## Crystals of space group P2 that contain molybdenum: volume per atom and lattice parameter b

I calculated the volume per atom and lattice parameter b of 7 crystals of space group P2 that contain molybdenum with r2SCAN, running GPAW 26.7.0, and set out the values in the table below.

| crystal | volume per atom (Å³) | b (Å) |
|---|---|---|
| TiVMoSi6 | 13.333 | 6.424 |
| TiTaMoSi6 | 13.953 | 6.508 |
| TiNbMoSi6 | 13.986 | 6.512 |
| HfTiMoSi6 | 14.470 | 6.582 |
| ZrTiMoSi6 | 14.621 | 6.599 |
| ZrMoSi4 | 14.879 | 6.628 |
| W5Mo3 | 15.871 | 8.966 |

The ranking by volume per atom coincides fully with the ranking by lattice parameter b. The largest lattice parameter b in the table belongs to W5Mo3 and the smallest to TiVMoSi6.

Calculations of this kind do not show whether all of these crystals can be made, and some of them exist only on paper.